# A table of minimum direct gap and refractive index for crystals of two elements

What we had here were 8 crystals of two elements, and for each of them we calculated the minimum direct gap and refractive index with r2SCAN+D4, using the unnamed plane-wave code. The structures we used had already been relaxed with r2SCAN, a different method from the one used here.

```
crystal  structure  minimum direct gap (eV)  long-wavelength refractive index
Lu2O3         C2/m                     4.39                              2.04
Ga2S3           Cc                     2.33                              2.34
CdS            R3m                     1.58                              2.33
Al2O3         C2/m                     5.88                              1.73
Ga2O3         R-3c                     3.81                              2.00
Ga2Te5        I4/m                     1.36                              3.48
ZnS         P6_3mc                     2.72                              2.33
ZnS            R3m                     2.76                              2.32
```

When we lined up minimum direct gap against refractive index, the crystals with a larger minimum direct gap mostly had a lower refractive index, though not in every case. Lu2O3 and Ga2O3 were among the cases that broke the trend. With 4.39 eV, Lu2O3 had a minimum direct gap that was larger than the 3.81 eV of Ga2O3, and still its refractive index of 2.04 was higher than the 2.00 of Ga2O3. When we split the table, the 3 crystals that contain oxygen averaged a minimum direct gap of 4.69 eV and the rest one of 2.15 eV. For minimum direct gap, the range ran from 1.36 eV for Ga2Te5 up to 5.88 eV for Al2O3.